Table of mean nearest-neighbour distance, density and band gap for crystals of space group P-4m2

This entry gives the calculated mean nearest-neighbour distance, density and band gap for 14 crystals of space group P-4m2, obtained with PBE+D3(BJ) in Quantum ESPRESSO 7.5. The formula gives the mean atomic mass directly. It is not an outcome of the calculations.

```
crystal,mean nearest-neighbour distance (Å),density (g/cm³),mean atomic mass (u),band gap (eV)
In2SbAs,2.71,5.617,106.6,0.00
Hg2TeSe,2.73,7.798,151.9,0.00
Al2PN,2.06,2.800,24.7,0.00
AlInBi2,2.80,6.638,139.9,0.00
NaLiHgTe2,2.90,5.376,97.1,0.39
CuAgCl2,2.54,5.193,60.6,0.48
InAlSb2,2.71,5.035,96.3,0.52
Al2CO,1.93,3.057,20.5,1.04
Bi2SBr2O,2.81,7.436,104.3,1.15
CdHgI2Br2,2.74,5.486,121.1,1.19
Bi2SI2O,2.87,7.485,120.0,1.22
Bi2SCl2O,2.77,6.876,89.5,1.24
Mg2SeS,2.48,2.764,39.9,2.89
CdCl2,2.50,3.536,61.1,2.94
```

NaLiHgTe2 shows the largest mean nearest-neighbour distance in the table, at 2.90 Å, while Al2CO shows the smallest mean nearest-neighbour distance, at 1.93 Å. The mean nearest-neighbour distance and the density mostly rise together: a larger mean nearest-neighbour distance usually comes with a higher density. Against the trend, the density of NaLiHgTe2 is lower than that of Hg2TeSe, 5.376 g/cm³ against 7.798 g/cm³, although its mean nearest-neighbour distance is larger, 2.90 Å against 2.73 Å. Compare NaLiHgTe2 and Bi2SI2O. Their mean nearest-neighbour distances almost agree, 2.90 Å against 2.87 Å, but their densities differ clearly, 5.376 g/cm³ against 7.485 g/cm³. In the series Bi2SCl2O 2.77 Å, Bi2SBr2O 2.81 Å, Bi2SI2O 2.87 Å, one element moves down its group of the periodic table, and the mean nearest-neighbour distance rises at each step.